In the table, 8 crystals that contain zirconium are listed together with their volume per atom and density, obtained from PBE calculations performed in VASP 6.6.1. No calculation is involved in the mean atomic mass, which is determined by the formula.

```
crystal     structure  mean atomic mass (u)  volume per atom (Å³)  density (g/cm³)
ZrAl3N4        P4/mmm                    29                   9.7              4.9
Zr3GeTe4        P-6m2                   107                  32.0              5.6
ZrGa2Se2       P6/mmm                    78                  23.2              5.6
Zr2B            F-43m                    64                  18.8              5.7
ZrO2         P4_2/nmc                    41                  11.5              5.9
Zr2BiN2          P4mm                    84                  22.3              6.2
Zr2C             Fmmm                    65                  16.9              6.4
Zr2Mo     cubic Laves                    93                  20.6              7.5
```

In general, the volume per atom is larger where the mean atomic mass is higher. This does not hold for Zr2Mo compared with ZrGa2Se2. With a higher mean atomic mass, 93 u versus 78 u, Zr2Mo nonetheless has a smaller volume per atom, 20.6 Å³ versus 23.2 Å³. The volumes per atom range from 9.7 Å³ for ZrAl3N4 to 32.0 Å³ for Zr3GeTe4.